## Computed minimum direct gaps for a set of crystals of space group R3m that contain sulfur

Here we compare 9 crystals of space group R3m that contain sulfur in terms of their minimum direct gaps. The values were computed with SCAN, using GPAW 26.7.0. These calculations start from structures previously relaxed with PBE+D3(BJ). The mean atomic mass column needs no calculation, since it is fixed by the formula of each crystal. Not every crystal considered here need be one that can be made. Some exist only on paper, and calculations of this kind cannot settle the question.

```
crystal   mean atomic mass (u)  minimum direct gap (eV)
MoSeS                     69.0                    1.748
GaBiCS                    80.7                    1.507
WS2                       82.7                    1.960
YBiSe2S                   97.6                    1.352
CeZrS2O2                  54.6                    1.337
WTeS                     114.5                    1.727
WSeS                      98.3                    1.866
MoS2                      53.4                    1.851
In2SeS                    85.2                    0.752
```

In this set, no crystal exceeds WS2 in minimum direct gap (1.960 eV), and none falls below In2SeS (0.752 eV). Knowing the mean atomic mass of a crystal here tells us little about its minimum direct gap, since the two do not appear to be related in any clear way. A useful split is between the 3 crystals that contain tungsten and the others. The mean minimum direct gap is 1.851 eV for the former and 1.425 eV for the latter.